Calculations with LDA in SIESTA 5.4.2 supply the net spin moments per atom of 8 crystals that contain gallium, and these values make up the table below. Before these calculations, the structures were relaxed with a different method, r2SCAN. The mean atomic mass is given for reference. It is determined by the formula rather than by the calculations.

```json
[
  {"crystal": "ZnGa2In2CuO8", "structure": "Pm", "mean atomic mass (u)": 44.7, "net moment per atom (μB)": 0.07},
  {"crystal": "Mn5Al4Ga", "structure": "P4/mmm", "mean atomic mass (u)": 45.2, "net moment per atom (μB)": 0.97},
  {"crystal": "HfGa2Cu2SnO8", "structure": "Imm2", "mean atomic mass (u)": 49.4, "net moment per atom (μB)": 0.02},
  {"crystal": "GaFe6Si", "structure": "R-3m", "mean atomic mass (u)": 54.1, "net moment per atom (μB)": 1.39},
  {"crystal": "MnGa4", "structure": "Im-3m", "mean atomic mass (u)": 66.8, "net moment per atom (μB)": 0.08},
  {"crystal": "Ga4Co3Ir", "structure": "Im-3m", "mean atomic mass (u)": 81.0, "net moment per atom (μB)": 0.00},
  {"crystal": "Ga2CoIr", "structure": "P4/mmm", "mean atomic mass (u)": 97.6, "net moment per atom (μB)": 0.00},
  {"crystal": "Ga4CoIr3", "structure": "Im-3m", "mean atomic mass (u)": 114.3, "net moment per atom (μB)": 0.00}
]
```

- A general tendency may be observed here: the higher the mean atomic mass, the smaller, as a rule, the net spin moment per atom.
- One exception is GaFe6Si. Its mean atomic mass of 54.1 u exceeds the 44.7 u of ZnGa2In2CuO8, while its net spin moment per atom, at 1.39 μB, is larger than that of ZnGa2In2CuO8, at 0.07 μB.
- Although the mean atomic mass of ZnGa2In2CuO8, 44.7 u, is close to that of Mn5Al4Ga, 45.2 u, their net spin moments per atom differ clearly: 0.07 μB against 0.97 μB.